The table below contains 10 crystals with the rock-salt structure. For each of them it gives the electronic permittivity, linear thermal expansion coefficient at 300 K, Debye temperature and Grüneisen parameter, which were calculated with LDA using Quantum ESPRESSO.

```
crystal  electronic relative permittivity  linear thermal expansion at 300 K (×10⁻⁶/K)  elastic Debye temperature (K)  Grüneisen parameter at 300 K
AgCl                                5.867                                        20.49                            151                         2.061
BaSe                                5.653                                        12.68                            219                         1.424
SrSe                                5.551                                        13.33                            276                         1.432
BaS                                 5.152                                        11.65                            260                         1.392
SrS                                 4.995                                        12.23                            346                         1.414
LiI                                 4.491                                        41.74                            221                         2.010
SrO                                 3.872                                        11.26                            454                         1.558
LiBr                                3.692                                        38.63                            297                         1.875
MgO                                 3.189                                         9.99                            957                         1.538
LiCl                                3.188                                        36.09                            460                         1.804
```

Of all crystals in the table, AgCl has the highest electronic permittivity (5.867) and LiCl the lowest (3.188). The Debye temperature and the electronic permittivity tend to run in opposite directions here: a higher Debye temperature usually comes with a lower electronic permittivity. Compare SrSe with LiI. Although SrSe has the higher Debye temperature (276 K, against 221 K for LiI), its electronic permittivity of 5.551 is higher than the 4.491 of LiI. BaSe and LiI have nearly the same Debye temperature (219 K and 221 K), but clearly different values of the electronic permittivity: 5.653 and 4.491.